The table below collects the electron affinity and ionisation energy for 16 films with (100) faces, computed with LAK in VASP. For the structures, we used ones already relaxed with PBEsol, a separate method from the one used here.

```
crystal         crystal structure                    film  electron affinity (eV)  ionisation energy (eV)
RbTlO(100)                 P4/nmm                  12.7 Å                    2.91                    3.65
Si5Ge2C3(100)                  C2                  15.3 Å                    4.22                    4.83
GaInAs2(100)               Pmn2_1                   6.2 Å                    4.47                    5.22
Zn5TeSeS3(100)               Imm2                   5.9 Å                    3.44                    5.25
Be4CdSe5(100)               I-4m2                   7.4 Å                    3.13                    5.39
NaNO2(100)                   Imm2                   8.9 Å                    3.05                    5.77
Ag2GeS3(100)               Cmc2_1                  17.5 Å                    4.31                    5.83
ZrHfSe4(100)                I-4m2                  10.5 Å                    5.11                    6.03
ZrO2(100)                P4_2/nmc                  10.8 Å                    2.08                    6.13
ZrHfO4(100)                  Pmmn                   7.1 Å                    2.07                    6.16
CaMnO3(100)                  Pnma                   7.9 Å                    5.72                    6.26
ScInO3(100)                  C2/m                  11.5 Å                    3.85                    6.44
HfO2(100)                       –  10 Å, O at the surface                    2.96                    7.59
TiO2(100)                P4_2/mnm                  13.8 Å                    5.35                    8.09
KGaF4(100)                  I-4m2                  14.9 Å                    3.62                    9.09
SiO2(100)                  rutile                  12.6 Å                    3.49                    9.11
```

Sorting these crystals by electron affinity tells us nothing clear about their ionisation energy. Of all the crystals here, CaMnO3(100) gives the largest electron affinity, 5.72 eV, and ZrHfO4(100) the smallest electron affinity, 2.07 eV. Look at Zn5TeSeS3(100) and SiO2(100). Their electron affinity is nearly the same (3.44 eV, 3.49 eV), but the ionisation energy is not: 5.25 eV for Zn5TeSeS3(100), 9.11 eV for SiO2(100).